We start with 9 crystals of space group P1. Their band gaps were calculated with MS2 in GPAW 26.7.0, and the table shows the results. The structures themselves come from an earlier relaxation with r2SCAN, not from the method used for the properties. Do not mistake the mean atomic mass for a computed property, because it comes straight from the formula of each crystal.

| crystal | mean atomic mass (u) | band gap (eV) |
|---|---|---|
| Al2Ga4As5P | 61.54 | 1.502 |
| Al2Ga4As3P3 | 54.21 | 1.754 |
| Rb8SiGeO8 | 50.69 | 2.882 |
| Ge2SnS4O2 | 47.13 | 1.914 |
| Al2CuAgTe4 | 91.97 | 0.349 |
| Al5Ga3In4As6P6 | 59.95 | 1.074 |
| Rb4B4Se5S7 | 50.22 | 2.481 |
| Al2Ga4AsP5 | 46.89 | 1.901 |
| Rb4B4Se9S3 | 59.60 | 2.197 |

At one end of the range is Rb8SiGeO8, whose band gap is largest in the table at 2.882 eV, and at the other end is Al2CuAgTe4, whose band gap is smallest, at 0.349 eV. As a rule, though not without exceptions, the crystals whose mean atomic mass is higher have a smaller band gap. One exception is worth pointing out: Rb8SiGeO8 has a higher mean atomic mass than Al2Ga4AsP5 (50.69 u against 46.89 u), but its band gap is larger, 2.882 eV compared with 1.901 eV. In mean atomic mass, Al5Ga3In4As6P6 and Rb4B4Se9S3 hardly differ (59.95 u and 59.60 u). In band gap, on the other hand, they are clearly different (1.074 eV and 2.197 eV). It helps to split the table in two. Of the crystals, 3 contain rubidium, and their mean band gap is 2.520 eV, whereas the other crystals have a mean of 1.416 eV. Not every crystal in this list is necessarily one that can be made. Calculations of this kind cannot settle that question, and some of the crystals exist only on paper.